# Crystals that contain silver: formation energies

Calculated values (PBE, GPAW) of the formation energies are tabulated for 10 crystals that contain silver. The column of mean atomic mass was obtained from the formula alone.

| crystal | formation energy (eV/atom) | mean atomic mass (u) |
|---|---|---|
| NaAgSe (Pnma) | -0.626 | 69.9 |
| Al6Co3AgRu2 (P-3m1) | -0.474 | 54.1 |
| InCuAgPd (F-43m) | -0.166 | 98.2 |
| CoAg2Bi (Heusler) | 0.535 | 120.9 |
| Na3Sc3Ag6AsP5 (P3) | -0.554 | 60.0 |
| InCuAg (R3m) | 0.120 | 95.4 |
| GaNi2Cu2Ag3 (Pmmm) | 0.037 | 79.7 |
| Ag3AuAs4O12 (C2) | -0.731 | 50.6 |
| ScAgO3 (P6_3cm) | -1.649 | 40.2 |
| LiAg2 (P-62m) | -0.179 | 74.2 |

The formation energy ranges from -1.649 eV/atom for ScAgO3 to 0.535 eV/atom for CoAg2Bi. Where the mean atomic mass is higher, the formation energy is mostly higher too. Against the tendency, the formation energy of NaAgSe is lower than that of Al6Co3AgRu2 (-0.626 eV/atom against -0.474 eV/atom), although NaAgSe has the higher mean atomic mass (69.9 u against 54.1 u). The 3 crystals that contain copper have a mean formation energy of -0.003 eV/atom, the others one of -0.525 eV/atom. Calculations like these leave open whether all of the crystals can be made, and some of them exist only on paper.